For 11 crystals of four elements, we calculated the density, mean nearest-neighbour distance and density of states near the Fermi level with PBEsol, using VASP 6.6.1. The results are collected in the table below. No calculation was needed for the mean atomic mass, which is given by the formula.

```
crystal             density (g/cm³)  mean nearest-neighbour distance (Å)  mean atomic mass (u)  DOS within 0.2 eV of the Fermi level (states/eV per atom)
CoNiSiS4 (Cm)                  4.20                                 2.20                    39                                                        0.5
Ba2ZrTiSe6 (P-3m1)             5.65                                 2.76                    89                                                        0.3
BaCaNb2O6 (P4/mmm)             5.82                                 2.17                    46                                                        0.2
AlCdAuSe4 (R3m)                6.31                                 2.52                    93                                                        0.4
Sr2ZrOsO6 (P4/mmm)             6.99                                 2.17                    55                                                        0.3
CoNiPd2Si4 (Pm)                7.02                                 2.32                    55                                                        0.3
Mn6ZnAgN2 (P4/mmm)             8.08                                 2.04                    53                                                        0.8
ZrTiWC (P-6m2)                 9.55                                 2.35                    84                                                        0.8
Hf2TiVN4 (Cmmm)               10.30                                 2.17                    64                                                        0.4
CoPt5Si2Ge (Pm)               15.25                                 2.39                   129                                                        0.5
CoNiPtW (Pmmm)                16.29                                 2.56                   124                                                        1.3
```

In most cases, the crystal with the larger mean nearest-neighbour distance also has the higher mean atomic mass. Compare Ba2ZrTiSe6 and CoPt5Si2Ge: Ba2ZrTiSe6 has a larger mean nearest-neighbour distance, 2.76 Å against 2.39 Å, and still its mean atomic mass of 89 u is lower than the 129 u of CoPt5Si2Ge. The largest mean nearest-neighbour distance belongs to Ba2ZrTiSe6, at 2.76 Å. The smallest belongs to Mn6ZnAgN2, at 2.04 Å. The calculations do not establish that all of these crystals can be made, and a few of them exist only on paper.